**Crystals of space group P-4m2 that contain oxygen: band gaps**

This table covers 19 crystals of space group P-4m2 that contain oxygen. The columns give band gaps, calculated with PBE in SIESTA. The crystal structures were relaxed beforehand with PBEsol, a different method. The column for mean atomic mass is not a result of the calculations. It is taken from the formula.

| crystal | band gap (eV) | mean atomic mass (u) |
|---|---|---|
| Hf2TiVO8 | 0.0 | 48.65 |
| NbGe3O8 | 0.0 | 36.57 |
| ZrHf2TiO8 | 2.4 | 52.01 |
| Zr2HfNbO8 | 0.0 | 48.49 |
| Ti3NbO8 | 0.0 | 30.37 |
| Zr2HfTiO8 | 2.3 | 44.73 |
| ScNbO4 | 1.8 | 33.64 |
| Zr2HfSiO8 | 1.7 | 43.08 |
| LaTaO4 | 2.0 | 63.98 |
| ZrHfO4 | 4.2 | 55.62 |
| TiTaO4 | 0.0 | 48.80 |
| Zr2HfGeO8 | 1.1 | 46.80 |
| HfSnO4 | 1.9 | 60.20 |
| Zr3HfO8 | 4.1 | 48.35 |
| Li4Ti2SiGeO10 | 3.5 | 21.34 |
| ZrSiO4 | 2.0 | 30.55 |
| Hf2TiMoO8 | 0.0 | 52.40 |
| ZrNbO4 | 0.0 | 41.35 |
| Hf2TiGeO8 | 1.4 | 50.46 |

In this table, the mean atomic mass does not follow the band gap in any clear way. Split the table by whether the crystals contain niobium. The 5 that do have a mean band gap of 0.4 eV. The others have a mean of 1.9 eV.

The calculations say nothing about whether each crystal can be made. Some of them exist only on paper.